### Results for films that contain tin: mean nearest-neighbour distance and surface energy

The table lists the mean nearest-neighbour distance and surface energy of 12 films that contain tin. All values were calculated with rigid-ion Morse in LAMMPS.

```
crystal,crystal structure,film,mean nearest-neighbour distance (Å),surface energy (J/m²)
Ba2SnO4(001),I4/mmm,6.7 Å,2.2960,0.619
Ca2SnO4(100),Pbam,8.6 Å,2.1134,1.703
SrSnO3(100),Pnma,8.7 Å,2.0976,1.705
SnO2(001),Pbcn,13.1 Å,1.9996,2.027
MgSnO3(0001),R-3,4.7 Å,1.9732,0.921
ZnSnO3(001),C2/m,17.6 Å,1.9593,1.065
ZrSnO4(001),I4_1/amd,5.2 Å,1.9464,3.151
MgSn2O5(001),Cmcm,5.1 Å,1.9380,2.036
GeSnO4(100),Cmmm,12.9 Å,1.8881,2.103
TiSnO4(100),Pmn2_1,6.2 Å,1.8460,2.064
SnSiO4(110),I4_1/amd,11.6 Å,1.6881,2.135
Si2SnO6(001),C2/c,10.2 Å,1.6647,2.210
```

The table shows a tendency. A larger mean nearest-neighbour distance usually comes with a lower surface energy. ZrSnO4(001) and TiSnO4(100) go against this tendency. ZrSnO4(001) has the larger mean nearest-neighbour distance, 1.9464 Å against 1.8460 Å. Yet its surface energy is higher, 3.151 J/m² against 2.064 J/m². The mean nearest-neighbour distance ranges from 1.6647 Å for Si2SnO6(001) to 2.2960 Å for Ba2SnO4(001).